### Computed values of density and mean nearest-neighbour distance for crystals of three elements

This table presents the density and mean nearest-neighbour distance of 10 crystals of three elements. The values were computed with PET-OMat-S+D3(BJ) using UPET. The column for mean atomic mass follows from the formula of each crystal and does not depend on the calculations.

```
crystal    structure  density (g/cm³)  mean atomic mass (u)  mean nearest-neighbour distance (Å)
CaMgCl4         P2/m             2.30                 34.36                                 2.55
Ca2SiO4       I4/mmm             3.85                 24.61                                 1.94
CuSiO3          Pmma             4.00                 27.93                                 1.70
GaAlAs2         P3m1             4.48                 61.64                                 2.45
Ta3VSe10        Amm2             5.24                 98.82                                 2.37
TbVO4       I4_1/amd             5.55                 45.64                                 1.83
In2SbAs       Pmn2_1             5.59                106.58                                 2.69
ZnSnN2         F-43m             6.42                 53.03                                 2.05
Bi7SbTe12        R3m             7.70                155.79                                 3.07
Bi4Te5Se        P2/m             7.87                155.29                                 3.08
```

As a rule, those crystals whose mean atomic mass is higher also have a mean nearest-neighbour distance that is larger. Not every crystal fits. Ta3VSe10 has a higher mean atomic mass than CaMgCl4 (98.82 u against 34.36 u), but a smaller mean nearest-neighbour distance (2.37 Å against 2.55 Å). At the upper end of the range of mean nearest-neighbour distances stands Bi4Te5Se with 3.08 Å, and at the lower end CuSiO3 with 1.70 Å.